Point defects in crystals that contain fluorine, calculated outward shift of the neighbours and maximum shift of a host atom

All values in this table were calculated with r2SCAN, using the unnamed plane-wave code. It covers the outward shift of the neighbours and maximum shift of a host atom of 6 point defects in crystals that contain fluorine.

| crystal | crystal structure | defect | mean outward shift of neighbours (Å) | max. shift of a host atom (Å) |
|---|---|---|---|---|
| La2SbClF2 | P4mm | F vacancy, cell of 23 atoms | 0.0 | 0.2 |
| MnNiF6 | R-3 | Mn-on-Ni antisite, cell of 32 atoms | 0.0 | 0.0 |
| BaZnAsF | P4/nmm | Zn vacancy, cell of 31 atoms | 0.0 | 0.1 |
| BaCdPF | P4/nmm | F vacancy, cell of 31 atoms | 0.1 | 0.1 |
| MnF2 | P4_2/mnm | Mn vacancy, cell of 23 atoms | 0.2 | 0.3 |
| Na2BrF | R-3m | Na vacancy, cell of 51 atoms | 0.3 | 0.3 |

Crystals with a larger outward shift of the neighbours generally had a larger maximum shift of a host atom as well. The F vacancy in BaCdPF and the F vacancy in La2SbClF2 went against this trend. The F vacancy in BaCdPF had the larger outward shift of the neighbours of the two (0.1 Å against 0.0 Å), yet its maximum shift of a host atom was smaller: 0.1 Å against 0.2 Å.